# Results for films that contain aluminium: surface energy and mean nearest-neighbour distance

The 15 films that contain aluminium in the following table were each treated with PET-OMat-S in UPET, and the table shows the calculated surface energy and mean nearest-neighbour distance.

```
crystal	crystal structure	film	surface energy (J/m²)	mean nearest-neighbour distance (Å)
Na3AlGeSe(010)	Ima2	20.6 Å	0.2	2.7724
Al3In2Sb5(11-20)	R3m	4.5 Å	0.4	2.6880
AlIn4As2P3(11-20)	R3m	8.3 Å	0.5	2.5207
AlNi2Sb(110)	Pmm2	4.8 Å	0.6	2.4595
AlGaPN(11-20)	P3m1	5.3 Å	0.6	1.9825
Al3In2As3P2(11-20)	R3m	6.1 Å	0.6	2.4369
Al2Ga2PdGe(11-20)	R3m	8.6 Å	0.7	2.5488
Al4In(110)	I4/mmm	4.2 Å	0.7	2.9169
Al5Ag(001)	P2/m	13.9 Å	0.7	2.8352
TaAlO4(110)	C2/m	7.2 Å	0.7	1.8029
ZnAl4Pd(100)	I422	12.4 Å	0.9	2.5654
Al2Ni(11-20)	CdI2 type	4.2 Å	1.4	2.4446
Al2InN3(11-20)	P3m1	9.8 Å	1.5	1.9042
Al2RhOs(110)	Heusler	12.7 Å	2.2	2.5796
TiAlRu2(110)	P4/mmm	6.4 Å	2.4	2.5871
```

The highest surface energy here is that of TiAlRu2(110), 2.4 J/m², and the lowest is found for Na3AlGeSe(010), 0.2 J/m². For this set of crystals, the mean nearest-neighbour distance neither rises nor falls consistently with the surface energy.